For 17 crystals that contain tin, the volume per atom and density were calculated with PBE. The program used was VASP. The table below shows the results. The column with the mean atomic mass was not calculated. It is obtained from the formula of each crystal.

| crystal | structure | volume per atom (Å³) | mean atomic mass (u) | density (g/cm³) |
|---|---|---|---|---|
| RbSn2 | cubic Laves | 33.86 | 107.6 | 5.3 |
| TiSn2Te4 | P6mm | 29.88 | 113.7 | 6.3 |
| PdSn2Se5 | Cmcm | 28.57 | 92.3 | 5.4 |
| SnSe2 | fluorite | 27.26 | 92.2 | 5.6 |
| Sn3H | Im-3m | 26.20 | 89.3 | 5.7 |
| Ta2Sn3 | P-3m1 | 23.73 | 143.6 | 10.0 |
| RuSn3 | R-3m | 22.48 | 114.3 | 8.4 |
| RuSn3 | Cu3Au type | 21.90 | 114.3 | 8.7 |
| Zn2Sn5N | P-3m1 | 21.86 | 92.3 | 7.0 |
| SnPbO2 | Pmma | 20.84 | 89.5 | 7.1 |
| Pt2SnSe3 | P-4m2 | 20.56 | 124.3 | 10.0 |
| Sn2TeO2 | I4/mmm | 18.63 | 79.4 | 7.1 |
| Sn2F3 | R-3c | 18.12 | 58.9 | 5.4 |
| BeSnC | P4/nmm | 15.73 | 46.6 | 4.9 |
| ZnSnN2 | I-42d | 13.95 | 53.0 | 6.3 |
| Be3Sn | I4/mmm | 12.99 | 36.4 | 4.7 |
| SnH7 | Fm-3m | 6.42 | 15.7 | 4.1 |

RbSn2 has the largest volume per atom, 33.86 Å³. SnH7 has the smallest, 6.42 Å³. Crystals with a larger volume per atom mostly have a higher mean atomic mass as well. This is a tendency, not a strict rule. The tendency does not hold for SnSe2 and Pt2SnSe3. For SnSe2, the volume per atom is 27.26 Å³ and the mean atomic mass is 92.2 u. For Pt2SnSe3, they are 20.56 Å³ and 124.3 u. So SnSe2 has the larger volume per atom but the lower mean atomic mass.